Crystals of three elements and their calculated density of states near the Fermi level and mean nearest-neighbour distance

For 15 crystals of three elements, we calculated the density of states near the Fermi level and mean nearest-neighbour distance with PBEsol, using VASP. The results are collected in the table below. The column for the mean atomic mass is derived from the formula rather than from the calculations.

| crystal | structure | DOS within 0.2 eV of the Fermi level (states/eV per atom) | mean atomic mass (u) | mean nearest-neighbour distance (Å) |
|---|---|---|---|---|
| CoPdGe | P6_3/mmc | 0.833 | 79.3 | 2.479 |
| TiWSi2 | Pmc2_1 | 0.696 | 72.0 | 2.484 |
| HfTi2C2 | P6_3/mmc | 0.409 | 59.6 | 2.123 |
| NiAg2Rh | P4/mmm | 1.362 | 94.3 | 2.669 |
| Ga2SbP3 | Imm2 | 0.157 | 59.0 | 2.416 |
| Nb2VN3 | P-3m1 | 0.601 | 46.5 | 2.126 |
| NbWC2 | P4/mmm | 0.402 | 75.2 | 2.192 |
| RuMoN | P4/nmm | 0.849 | 70.3 | 2.002 |
| LaCo2C2 | I4/mmm | 0.489 | 56.2 | 2.124 |
| In2SnTe4 | I-4m2 | 0.438 | 122.7 | 2.947 |
| Al5RuW2 | P4/mmm | 0.558 | 75.5 | 2.684 |
| Dy3AlN | Pm-3m | 4.747 | 105.7 | 2.559 |
| Nb4CN3 | Imm2 | 0.383 | 53.2 | 2.219 |
| HfRuN2 | P-3m1 | 0.399 | 76.9 | 2.145 |
| CdSiB4 | Pmmm | 0.210 | 30.6 | 2.015 |

The mean nearest-neighbour distance and the mean atomic mass broadly rise together: a larger mean nearest-neighbour distance usually goes with a higher mean atomic mass. Compared with RuMoN, Nb2VN3 has a larger mean nearest-neighbour distance (2.126 Å versus 2.002 Å) but a mean atomic mass that is lower (46.5 u versus 70.3 u), contrary to the general tendency. TiWSi2 and HfRuN2 also depart from the trend. Although TiWSi2 has the larger mean nearest-neighbour distance of the two, 2.484 Å compared with 2.145 Å, its mean atomic mass is lower, 72.0 u against 76.9 u.